### Density and lattice parameter c of crystals of space group Pmn2_1 that contain tin

This table summarises the density and lattice parameter c of 14 crystals of space group Pmn2_1 that contain tin. The values are not measured but were calculated with PBEsol in the unnamed code. Of the quantities listed, only the mean atomic mass is independent of the calculations, since it is fixed by the formula.

| crystal | mean atomic mass (u) | density (g/cm³) | c (Å) |
|---|---|---|---|
| CuAg2Sn | 99.50 | 9.85 | 5.858 |
| NiAg2Sn | 98.29 | 10.12 | 5.888 |
| CoAgSn2 | 101.06 | 9.12 | 6.087 |
| SiGe2Sn | 73.01 | 4.93 | 5.816 |
| ScVSn2 | 83.33 | 6.73 | 5.477 |
| Ge7Sn | 78.39 | 5.37 | 7.066 |
| Li2CdSnS4 | 46.66 | 3.47 | 6.492 |
| VSnO4 | 38.94 | 5.33 | 4.925 |
| ZrTiSn2 | 94.13 | 7.43 | 5.564 |
| MgSnO2 | 43.75 | 4.98 | 5.430 |
| NiSnSb | 99.72 | 8.17 | 6.460 |
| ZnAg2SnS4 | 66.01 | 4.93 | 6.578 |
| HfSnO4 | 60.20 | 8.10 | 4.806 |
| AuSnSb | 145.81 | 9.57 | 6.742 |

At the extremes of the table are NiAg2Sn, whose density of 10.12 g/cm³ is the highest density listed, and Li2CdSnS4, whose density of 3.47 g/cm³ is the lowest density. A higher density is, for the most part, accompanied by a higher mean atomic mass. NiAg2Sn departs from this trend. Its density is higher than that of CoAgSn2 (10.12 g/cm³ against 9.12 g/cm³), yet its mean atomic mass is lower (98.29 u against 101.06 u). The lower density of CoAgSn2 relative to NiAg2Sn, despite its heavier atoms, follows from its volume per atom of 18.406 Å³, compared with 16.121 Å³. Density being mean atomic mass over volume per atom, no further explanation is required. Of the crystals in the table, 4 contain silver. Their mean density is 8.50 g/cm³, while that of the remaining crystals is 6.41 g/cm³.